## Calculated Fermi velocity and density of states near the Fermi level of crystals of space group P3m1

For 11 crystals of space group P3m1, the Fermi velocity and density of states near the Fermi level were calculated with r2SCAN+rVV10 using VASP, and the values are given below. The structures used here had been relaxed beforehand with PBEsol. The mean atomic mass in the table is not a result of the calculations but follows from the formula.

| crystal | mean atomic mass (u) | mean Fermi velocity (×10⁵ m/s) | DOS within 0.2 eV of the Fermi level (states/eV per atom) |
|---|---|---|---|
| HgSiBi2 | 162 | 4.707 | 0.5 |
| In2AgAu | 134 | 8.450 | 0.4 |
| GeSnPbC | 103 | 6.849 | 0.5 |
| NiTeSe | 88 | 5.612 | 0.4 |
| TiWC | 81 | 2.364 | 0.2 |
| WMoN2 | 77 | 3.854 | 0.6 |
| AlCuAg | 66 | 9.588 | 0.3 |
| TiGeSnC | 63 | 2.887 | 0.6 |
| NbMoN2 | 54 | 3.318 | 0.6 |
| ZrMoN2 | 54 | 2.299 | 0.5 |
| TiMoC | 52 | 2.067 | 0.5 |

For AlCuAg a Fermi velocity of 9.588 ×10⁵ m/s was obtained, the highest in the set, and for TiMoC one of 2.067 ×10⁵ m/s, the lowest. Where the mean atomic mass is higher, the Fermi velocity is mostly higher too. This tendency is not followed by HgSiBi2 and AlCuAg. Although HgSiBi2 has the higher mean atomic mass (162 u, compared with 66 u for AlCuAg), its Fermi velocity of 4.707 ×10⁵ m/s is lower than the 9.588 ×10⁵ m/s of AlCuAg. Among the crystals, 3 contain titanium. Their mean Fermi velocity is 2.439 ×10⁵ m/s, against 5.585 ×10⁵ m/s for the remainder.